The table lists maximum shift of a host atom, defect formation energy and outward shift of the neighbours for 16 point defects in crystals that contain selenium, calculated with PBE+D3(BJ) in VASP.

```json
[
  {"crystal": "TaSe2", "crystal structure": "P6_3/mmc", "defect": "Ta vacancy (site 1 of 2), cell of 35 atoms", "max. shift of a host atom (Å)": 0.145, "defect formation energy (eV)": 1.4, "mean outward shift of neighbours (Å)": -0.14},
  {"crystal": "Ga3InSe3S", "crystal structure": "P3m1", "defect": "Ga-on-In antisite, cell of 32 atoms", "max. shift of a host atom (Å)": 0.204, "defect formation energy (eV)": -0.3, "mean outward shift of neighbours (Å)": -0.14},
  {"crystal": "GeSn2Se6", "crystal structure": "C2/m", "defect": "Ge-on-Sn antisite, cell of 27 atoms", "max. shift of a host atom (Å)": 0.120, "defect formation energy (eV)": 0.7, "mean outward shift of neighbours (Å)": -0.11},
  {"crystal": "Mo2SeS3", "crystal structure": "Pmn2_1", "defect": "Mo vacancy (next to 3 S and 3 Se), cell of 23 atoms", "max. shift of a host atom (Å)": 0.436, "defect formation energy (eV)": 5.8, "mean outward shift of neighbours (Å)": -0.06},
  {"crystal": "HfSnSe4", "crystal structure": "P-3m1", "defect": "Hf-on-Sn antisite, cell of 24 atoms", "max. shift of a host atom (Å)": 0.040, "defect formation energy (eV)": -2.4, "mean outward shift of neighbours (Å)": -0.03},
  {"crystal": "Pt3TeSe2S3", "crystal structure": "Cm", "defect": "Se-on-S antisite (site 1 of 3), cell of 27 atoms", "max. shift of a host atom (Å)": 0.036, "defect formation energy (eV)": 0.1, "mean outward shift of neighbours (Å)": 0.03},
  {"crystal": "WMoSe3S", "crystal structure": "P3m1", "defect": "Se-on-S antisite, cell of 24 atoms", "max. shift of a host atom (Å)": 0.028, "defect formation energy (eV)": 0.5, "mean outward shift of neighbours (Å)": 0.03},
  {"crystal": "TaNbW2Se8", "crystal structure": "Pmm2", "defect": "Nb-on-W antisite (site 1 of 2), cell of 24 atoms", "max. shift of a host atom (Å)": 0.029, "defect formation energy (eV)": -0.9, "mean outward shift of neighbours (Å)": 0.03},
  {"crystal": "NbMoSe2S2", "crystal structure": "P3m1", "defect": "Nb-on-Mo antisite, cell of 24 atoms", "max. shift of a host atom (Å)": 0.038, "defect formation energy (eV)": -0.6, "mean outward shift of neighbours (Å)": 0.03},
  {"crystal": "Ga4Se3S", "crystal structure": "P3m1", "defect": "Se-on-S antisite, cell of 32 atoms", "max. shift of a host atom (Å)": 0.041, "defect formation energy (eV)": 0.3, "mean outward shift of neighbours (Å)": 0.04},
  {"crystal": "BiSe", "crystal structure": "P-3m1", "defect": "Bi vacancy (site 3 of 3), cell of 35 atoms", "max. shift of a host atom (Å)": 0.209, "defect formation energy (eV)": 1.7, "mean outward shift of neighbours (Å)": 0.04},
  {"crystal": "W2Mo2SeS7", "crystal structure": "Cm", "defect": "Se-on-W antisite (next to 6 S), cell of 24 atoms", "max. shift of a host atom (Å)": 0.124, "defect formation energy (eV)": 6.0, "mean outward shift of neighbours (Å)": 0.07},
  {"crystal": "Ti2Sn2SeS7", "crystal structure": "P3m1", "defect": "Sn-on-Ti antisite (next to 6 S), cell of 36 atoms", "max. shift of a host atom (Å)": 0.129, "defect formation energy (eV)": 2.9, "mean outward shift of neighbours (Å)": 0.12},
  {"crystal": "In4TeSe2S", "crystal structure": "P3m1", "defect": "In vacancy (site 1 of 4), cell of 31 atoms", "max. shift of a host atom (Å)": 0.851, "defect formation energy (eV)": 2.7, "mean outward shift of neighbours (Å)": 0.12},
  {"crystal": "Nb2SeS3", "crystal structure": "P3m1", "defect": "S vacancy (site 1 of 3), cell of 23 atoms", "max. shift of a host atom (Å)": 0.420, "defect formation energy (eV)": 2.7, "mean outward shift of neighbours (Å)": 0.15},
  {"crystal": "TaVSe4", "crystal structure": "P-6m2", "defect": "Se vacancy (next to 3 V), cell of 23 atoms", "max. shift of a host atom (Å)": 0.721, "defect formation energy (eV)": 2.1, "mean outward shift of neighbours (Å)": 0.27}
]
```

Maximum shift of a host atom and defect formation energy tend to rise together: where maximum shift of a host atom is larger, defect formation energy is mostly higher. The tendency does not hold for the Se vacancy in TaVSe4 and the Se-on-W antisite in W2Mo2SeS7. Although the maximum shift of a host atom of the Se vacancy in TaVSe4 (0.721 Å) is larger than that of the Se-on-W antisite in W2Mo2SeS7 (0.124 Å), its defect formation energy (2.1 eV) is lower than that of the Se-on-W antisite in W2Mo2SeS7 (6.0 eV). Of the crystals listed, the In vacancy in In4TeSe2S has the largest maximum shift of a host atom and the Se-on-S antisite in WMoSe3S the smallest.

Defect energies are for neutral defects, with atoms exchanged with the pure elements.